## Tabulated band gaps of crystals of space group P2

For 6 crystals of space group P2, the band gaps were calculated with r2SCAN in Quantum ESPRESSO. The values are collected in the following table. All calculations start from structures relaxed beforehand with PBE. The mean atomic mass follows from the chemical formula, so it does not depend on the calculations.

| crystal | band gap (eV) | mean atomic mass (u) |
|---|---|---|
| TiSiS4 | 1.3 | 34.0 |
| NiCu3Ir4 | 0.0 | 127.3 |
| Co2NiCu3Ir2 | 0.0 | 94.0 |
| TiSiO4 | 4.2 | 23.3 |
| ZrHf2TiO8 | 3.5 | 52.0 |
| Co4NiCu3 | 0.0 | 60.6 |

Averaged over the 3 crystals that contain titanium, the band gap is 3.0 eV. For the remaining crystals the mean is 0.0 eV. The band gap and the mean atomic mass tend to move in opposite directions: where the band gap is larger, the mean atomic mass is mostly lower. One counterexample is ZrHf2TiO8, whose band gap of 3.5 eV is larger than that of TiSiS4 (1.3 eV). Its mean atomic mass of 52.0 u is nevertheless higher than the 34.0 u found for TiSiS4.